Table of maximum zone-centre phonon frequency without LO shift and volume per atom for crystals of space group I-4 that contain oxygen

The table lists maximum zone-centre phonon frequency without LO shift and volume per atom for 12 crystals of space group I-4 that contain oxygen. All values were calculated at the PET-MAD-S 1.6 level with UPET.

\begin{tabular}{lrr}
\hline
crystal & max. phonon at Γ, no LO shift (cm⁻¹) & volume per atom (Å³) \\
\hline
VAlSn2O8 & 811.4 & 10.28 \\
ZrHfGe2O8 & 791.5 & 10.39 \\
Sc2TaVO8 & 796.5 & 10.71 \\
Zr2GeSnO8 & 757.8 & 10.98 \\
NaScW2O8 & 927.6 & 11.69 \\
NaInW2O8 & 921.0 & 11.97 \\
LiAlGeO4 & 835.7 & 12.11 \\
Ca2WMoO8 & 913.4 & 13.01 \\
Sr2WMoO8 & 912.0 & 14.62 \\
SiGeO4 & 1010.9 & 15.33 \\
BaW2PbO8 & 929.2 & 15.88 \\
SiPbO4 & 912.5 & 17.93 \\
\hline
\end{tabular}

The largest volume per atom in the table belongs to SiPbO4, at 17.93 Å³. The smallest belongs to VAlSn2O8, at 10.28 Å³. On the whole, the volume per atom is larger in crystals whose maximum zone-centre phonon frequency without LO shift is higher. Compare NaScW2O8 (maximum zone-centre phonon frequency without LO shift 927.6 cm⁻¹, volume per atom 11.69 Å³) with Sr2WMoO8 (maximum zone-centre phonon frequency without LO shift 912.0 cm⁻¹, volume per atom 14.62 Å³). Here the crystal with the higher maximum zone-centre phonon frequency without LO shift has the smaller volume per atom. Not every crystal here is known to be makeable. Calculations like these cannot settle that. Some exist only on paper.